# Calculated band gaps for crystals of space group Cm

Here are 14 crystals of space group Cm. The columns show band gaps. These are calculated values. The method is B3LYP, and the program is VASP. Before these calculations, the structures were relaxed. The method for that step was PBE. One column is not computed: the mean atomic mass. It is taken from the formula.

| crystal | band gap (eV) | mean atomic mass (u) |
|---|---|---|
| In4Sb3As | 0.4 | 112.4 |
| Ga4Sb3As | 0.4 | 89.9 |
| In8SbAsP6 | 0.6 | 81.3 |
| AlGa2In2As5 | 1.1 | 77.1 |
| SiGeSn | 0.9 | 73.1 |
| Mg4Te3Se | 3.3 | 69.9 |
| Ga5In3SbAsP6 | 1.0 | 67.2 |
| ScAlGa4N6 | 3.9 | 36.2 |
| Al2InN3 | 3.2 | 35.1 |
| AlGa2N3 | 4.1 | 34.7 |
| MgMnSO | 2.1 | 31.8 |
| YAl2N3 | 3.9 | 30.8 |
| Al2GaN3 | 5.0 | 27.6 |
| ScAl2N3 | 5.3 | 23.5 |

6 of the crystals contain nitrogen. Their mean band gap is 4.2 eV. For the others it is 1.2 eV. The mean atomic mass and the band gap tend to move in opposite directions. A higher mean atomic mass usually comes with a smaller band gap. An exception is ScAlGa4N6 compared with MgMnSO. Its mean atomic mass is higher: 36.2 u versus 31.8 u. Its band gap is larger: 3.9 eV versus 2.1 eV.